Films that contain antimony compared by minimum direct gap, ionisation energy and electron affinity

This memo covers 16 films that contain antimony. Their minimum direct gap, ionisation energy and electron affinity come from PBE calculations run in VASP 6.6.1 and are given in the table that follows.

| crystal | crystal structure | film | minimum direct gap (eV) | ionisation energy (eV) | electron affinity (eV) |
|---|---|---|---|---|---|
| Al5SbAs3P(010) | Imm2 | 4.1 Å | 1.4 | 5.0 | 3.68 |
| Al2Ga2InSb5(100) | Imm2 | 4.5 Å | 1.3 | 4.9 | 3.79 |
| Ga5Sb4As(100) | Imm2 | 4.3 Å | 1.3 | 4.9 | 3.89 |
| Al5SbAsP3(100) | – | 8 Å, Sb at the surface | 1.2 | 5.4 | 4.18 |
| Al2Ga2BiSbP2(11-20) | – | 8 Å, Bi at the surface | 1.1 | 4.8 | 3.69 |
| Sb4Te5Se(010) | C2/m | 8.5 Å | 1.0 | 4.9 | 4.06 |
| GaSb(110) | – | 9 Å, Sb at the surface | 0.8 | 4.5 | 4.02 |
| Ga4SbAsP2(11-20) | R3m | 10.2 Å | 0.8 | 4.8 | 4.15 |
| AlGa2SbAs2(010) | Imm2 | 18.8 Å | 0.6 | 4.7 | 4.14 |
| LiZnSb(10-10) | P6_3mc | 7.7 Å | 0.5 | 4.0 | 3.77 |
| Ga3SbAs2(010) | Imm2 | 12.6 Å | 0.5 | 4.6 | 4.04 |
| InSb(110) | – | 12 Å, Sb at the surface | 0.5 | 4.5 | 4.03 |
| CdSb(001) | Pbca | 13.1 Å | 0.5 | 4.4 | 3.99 |
| CaZn2Sb2(10-11) | – | 14 Å, Zn at the surface | 0.5 | 3.9 | 3.62 |
| Na6BiSb(11-20) | P-6m2 | 5.4 Å | 0.4 | 3.0 | 2.56 |
| In2SbAs(10-10) | – | 8 Å, Sb at the surface | 0.3 | 4.3 | 3.98 |

Sorting by ionisation energy and by minimum direct gap gives broadly similar orders, since crystals with a higher ionisation energy tend to have a larger minimum direct gap. A counterexample: In2SbAs(10-10) (ionisation energy 4.3 eV, minimum direct gap 0.3 eV) and CaZn2Sb2(10-11) (ionisation energy 3.9 eV, minimum direct gap 0.5 eV). The ionisation energy of In2SbAs(10-10) is higher, yet its minimum direct gap is smaller. The minimum direct gap spans a range from 0.3 eV for In2SbAs(10-10) up to 1.4 eV for Al5SbAs3P(010). Splitting the table by whether the crystals contain aluminium gives a mean minimum direct gap of 1.1 eV for those 5 crystals and 0.6 eV for the rest.